Calculated minimum direct gaps are given for 10 crystals of space group P3m1. The calculations used HSE06+D3(BJ) and were run in VASP. The calculations were performed on structures previously relaxed with PBEsol. The column of mean atomic mass is included for reference and is determined by composition alone.

```
crystal     minimum direct gap (eV)  mean atomic mass (u)
AlGa2N3                        3.66                 34.74
Al3As2P                        3.01                 43.63
Al2Ga3InP6                     2.16                 46.98
Al2Ga3InN6                     2.02                 38.50
AlIn2N3                        1.38                 49.77
LaAgSO                         1.10                 73.71
MgSnN2                         0.73                 42.76
LiSbSe2                        0.65                 71.66
HgCdSe2                        0.64                117.74
AlIn2SbAs2                     0.19                 88.04
```

The mean atomic mass and the minimum direct gap broadly move in opposite directions: a higher mean atomic mass usually comes with a smaller minimum direct gap. A counterexample is Al3As2P against Al2Ga3InN6: its mean atomic mass is higher (43.63 u against 38.50 u), but its minimum direct gap of 3.01 eV is larger than the 2.02 eV of Al2Ga3InN6.

Another case: with mean atomic mass values of 46.98 u for Al2Ga3InP6 and 42.76 u for MgSnN2, Al2Ga3InP6 has the higher mean atomic mass, while its minimum direct gap of 2.16 eV is larger than the value of 0.73 eV found for MgSnN2. Splitting the table by whether the crystals contain gallium gives mean minimum direct gaps of 2.61 eV for those 3 crystals and 1.10 eV for the others. The minimum direct gap ranges from 0.19 eV for AlIn2SbAs2 to 3.66 eV for AlGa2N3.